For 9 point defects in crystals that contain gallium, the maximum atomic spin moment, gap between filled and empty levels and defect formation energy were calculated with r2SCAN using VASP 6.6.1, and the results are collected in the following table.

```
crystal      crystal structure                                                     defect  max. spin moment of an atom (μB)  gap between filled and empty levels (eV)  defect formation energy (eV)
Ga2In4As3P3                 Cm  P-on-Ga antisite (next to 1 As and 3 P), cell of 36 atoms                              0.00                                      0.11                           2.6
GaInS2                       –                        Ga vacancy, sheet, cell of 35 atoms                              0.05                                      0.00                           2.8
InGaZnO4                  Imma                        Zn-on-In antisite, cell of 28 atoms                              0.12                                      0.00                           2.0
Al2GaN3                     Cm                  N vacancy (site 1 of 6), cell of 35 atoms                              0.16                                      0.31                           4.7
Ga2Se3                      Cc                 Ga vacancy (site 2 of 2), cell of 29 atoms                              0.24                                      0.05                           1.5
GaSe                         –                 Se-on-Ga antisite, sheet, cell of 36 atoms                              0.27                                      0.00                           4.7
Sc2GaIn2N5                  Cm                           N interstitial, cell of 31 atoms                              0.28                                      0.77                           2.9
Al2GaInN4                P-42m                               In vacancy, cell of 63 atoms                              0.48                                      0.74                           5.7
AlGaO3                     R32                               Al vacancy, cell of 39 atoms                              0.52                                      0.17                          13.0
```

The values of maximum atomic spin moment span the interval between the P-on-Ga antisite in Ga2In4As3P3, at 0.00 μB, and the Al vacancy in AlGaO3, at 0.52 μB. In general, the defect formation energy is higher where the maximum atomic spin moment is larger, with some exceptions. The comparison of the Ga vacancy in Ga2Se3 with the Ga vacancy in GaInS2 runs against this pattern. Although the Ga vacancy in Ga2Se3 has a larger maximum atomic spin moment (0.24 μB versus 0.05 μB), its defect formation energy of 1.5 eV is lower than that of the Ga vacancy in GaInS2 (2.8 eV). The mean maximum atomic spin moment is 0.39 μB among the 3 crystals that contain aluminium and 0.16 μB among those that do not.